### Density of states near the Fermi level, surface energy and mean nearest-neighbour distance of films that contain vanadium

For 9 films that contain vanadium, density of states near the Fermi level, surface energy and mean nearest-neighbour distance were calculated with PBEsol using the unnamed plane-wave code. The results are tabulated below.

\begin{tabular}{lrrrrr}
\hline
crystal & crystal structure & film & DOS within 0.2 eV of the Fermi level (states/eV per atom) & surface energy (J/m²) & mean nearest-neighbour distance (Å) \\
\hline
VWN2(100) & Imm2 & 5.6 Å & 0.70 & 2.99 & 2.01 \\
V2N3(10-10) & P-3m1 & 7.2 Å & 0.38 & 2.36 & 1.68 \\
V4W3(001) & I4/mmm & 10.6 Å & 1.36 & 4.09 & 2.56 \\
VCoB2(100) & I-4m2 & 4.4 Å & 0.90 & 4.07 & 1.92 \\
V4Pd5(001) & I4/mmm & 3.7 Å & 1.20 & 2.14 & 2.43 \\
Nb2V2CN3(100) & Imm2 & 4.3 Å & 0.95 & 3.19 & 2.00 \\
TiV3Al2C2(11-20) & P3m1 & 5.8 Å & 0.69 & 3.00 & 2.12 \\
V8Au(101) & I4/mmm & 5.8 Å & 1.65 & 2.80 & 2.41 \\
Hf2V2CN3(010) & C2/m & 6.1 Å & 0.59 & 2.78 & 2.02 \\
\hline
\end{tabular}

The mean nearest-neighbour distance ranges from 1.68 Å for V2N3(10-10) to 2.56 Å for V4W3(001). A higher density of states near the Fermi level generally goes with a larger mean nearest-neighbour distance in this set. VCoB2(100) departs from this. Its density of states near the Fermi level is higher than that of Hf2V2CN3(010) (0.90 states/eV per atom against 0.59 states/eV per atom), yet its mean nearest-neighbour distance is smaller (1.92 Å against 2.02 Å). A further deviation concerns Nb2V2CN3(100) and TiV3Al2C2(11-20). Although Nb2V2CN3(100) has the higher density of states near the Fermi level (0.95 states/eV per atom, compared with 0.69 states/eV per atom for TiV3Al2C2(11-20)), its mean nearest-neighbour distance is smaller, at 2.00 Å compared with 2.12 Å for TiV3Al2C2(11-20).